Table of formation energies for crystals of space group P4/mmm that contain oxygen

I have now computed formation energies for 9 crystals of space group P4/mmm that contain oxygen with LDA, running SIESTA, and the results are collected in the following table. The mean atomic mass in the table is not a calculated result. It follows directly from the formula of each crystal.

```
crystal,mean atomic mass (u),formation energy (eV/atom)
ZrHgSeO2,80.6,-1.921
SrAuO2,79.1,-1.790
Ba2TaBiO6,76.1,-2.817
ZrTiPb2O6,64.9,-2.855
BaNaTa2O6,61.8,-3.347
W2MoO9,50.6,-2.485
BaNaNb2O6,44.2,-3.239
SrCaO2,39.9,-3.338
BaNaTi2O6,35.2,-3.242
```

- Broadly, a crystal with a higher formation energy also has a higher mean atomic mass in these results.
- I note an exception in W2MoO9 compared with ZrTiPb2O6: its formation energy is higher (−2.485 eV/atom versus −2.855 eV/atom), while its mean atomic mass is lower (50.6 u versus 64.9 u).
- The same kind of exception appears for BaNaNb2O6 and BaNaTa2O6. With −3.239 eV/atom, the formation energy of BaNaNb2O6 is higher than the −3.347 eV/atom of BaNaTa2O6, yet the mean atomic mass of BaNaNb2O6, 44.2 u, is lower than that of BaNaTa2O6, 61.8 u.
- The formation energy ranges from −3.347 eV/atom for BaNaTa2O6 to −1.790 eV/atom for SrAuO2.
- Although BaNaTa2O6 (−3.347 eV/atom) and SrCaO2 (−3.338 eV/atom) are nearly equal in formation energy, they differ clearly in mean atomic mass, with 61.8 u and 39.9 u respectively.